Calculated values of lattice parameter b, lattice parameter a and density for crystals of space group Pm

I computed the lattice parameter b, lattice parameter a and density of 10 crystals of space group Pm at the Tersoff level with LAMMPS 22 Jul 2025, and the table below summarizes the values. Unlike the other columns, the mean atomic mass was not calculated but obtained from the formula.

```
crystal  b (Å)  a (Å)  density (g/cm³)  mean atomic mass (u)
Si11C    3.660  6.443             2.47                  26.7
Si7C     3.576  5.965             2.55                  26.1
Si7Ge    3.861  6.303             2.75                  33.7
Si5Ge    3.869  6.693             2.89                  35.5
Si13Ge3  3.871  6.702             2.95                  36.4
Si11Ge5  3.892  6.730             3.35                  42.0
Si5Ge3   3.902  6.747             3.55                  44.8
Si9Ge7   3.910  7.822             3.74                  47.6
Si7Ge9   3.931  6.803             4.12                  53.1
Si3Ge5   3.939  6.822             4.30                  55.9
```

- The smallest lattice parameter a in this set is that of Si7C (5.965 Å), and the largest is that of Si9Ge7 (7.822 Å).
- In general, the lattice parameter a is larger where the mean atomic mass is higher, though not in every case.
- This does not hold for Si7Ge and Si11C. Although the mean atomic mass of Si7Ge is higher (33.7 u compared with 26.7 u), its lattice parameter a of 6.303 Å is smaller than the 6.443 Å of Si11C.